**Distance to the site's neighbours and density of states near the Fermi level calculated for arsenic-doped crystals**

We report here the distance to the site's neighbours and density of states near the Fermi level of 16 arsenic-doped crystals, as calculated at the r2SCAN level in the unnamed code.

```
crystal   crystal structure                      defect  mean distance to neighbours (Å)  DOS within 0.4 eV of the Fermi level (states/eV per atom)
V3Si                  Pm-3n  As-doped, cell of 32 atoms                             2.64                                                       1.15
Nb3Sb                 Pm-3n  As-doped, cell of 32 atoms                             2.90                                                       0.66
YSi2               I4_1/amd  As-doped, cell of 30 atoms                             2.52                                                       0.41
MgPt5P               P4/mmm  As-doped, cell of 28 atoms                             2.49                                                       0.39
In4Te3                 R-3m  As-doped, cell of 28 atoms                             3.13                                                       0.37
Y2AlSi2                Immm  As-doped, cell of 35 atoms                             2.66                                                       0.37
NiGe                   Pnma  As-doped, cell of 32 atoms                             2.40                                                       0.33
NiPdSiGe             Pmn2_1  As-doped, cell of 32 atoms                             2.59                                                       0.31
FeTe2                  Pnnm  As-doped, cell of 24 atoms                             2.48                                                       0.31
ZrTi3Si8               Amm2  As-doped, cell of 36 atoms                             2.65                                                       0.30
PtSi                   Pnma  As-doped, cell of 32 atoms                             2.69                                                       0.26
Co2NiSi6              P-3m1  As-doped, cell of 36 atoms                             2.33                                                       0.21
NbAl3                I4/mmm  As-doped, cell of 36 atoms                             2.83                                                       0.21
La3SnO3                C2/m  As-doped, cell of 28 atoms                             2.87                                                       0.19
Ge                      R-3  As-doped, cell of 32 atoms                             2.55                                                       0.16
TaN                 WC type  As-doped, cell of 36 atoms                             2.38                                                       0.04
```

As-doped In4Te3 shows the largest distance to the site's neighbours (3.13 Å) and As-doped Co2NiSi6 the smallest (2.33 Å). Within this set, the distance to the site's neighbours does not vary with the density of states near the Fermi level in any systematic way. The 3 crystals that contain nickel have a mean distance to the site's neighbours of 2.44 Å, compared with 2.68 Å for the remainder.